### Results for crystals that contain cobalt: density and mean nearest-neighbour distance

Calculated density and mean nearest-neighbour distance for 11 crystals that contain cobalt are given in the table. The calculations used PBEsol as implemented in the unnamed plane-wave code.

```
crystal             density (g/cm³)  mean nearest-neighbour distance (Å)
TiCo6Ge6 (P6/mmm)              8.58                                2.415
Fe4CoNi3 (R3m)                 8.84                                2.465
Fe5Co4Pd (P4/mmm)              9.00                                2.441
TiCo4Mo (F-43m)                9.02                                2.439
Lu2FeCoC2 (Pmmm)               9.79                                1.993
ThCo2Sn2 (P4/nmm)             10.25                                2.625
Mn2Fe2CoNiPt2 (Pm)            12.04                                2.494
ThCoPb (P-62m)                12.96                                2.852
Mn2CoPt (P4/mmm)              12.99                                2.528
Fe3Co2Pt3 (P-4m2)             14.22                                2.589
HfCoPt6 (P4/mmm)              19.48                                2.736
```

The highest density in the table belongs to HfCoPt6 (19.48 g/cm³), and the lowest to TiCo6Ge6 (8.58 g/cm³). On the whole, the density follows the mean nearest-neighbour distance: where the mean nearest-neighbour distance is larger, the density is usually higher too. Compare Fe4CoNi3 with Lu2FeCoC2. The mean nearest-neighbour distance is 2.465 Å for Fe4CoNi3 and 1.993 Å for Lu2FeCoC2, so it is larger for Fe4CoNi3, yet the density of Fe4CoNi3, 8.84 g/cm³, is lower than the 9.79 g/cm³ of Lu2FeCoC2.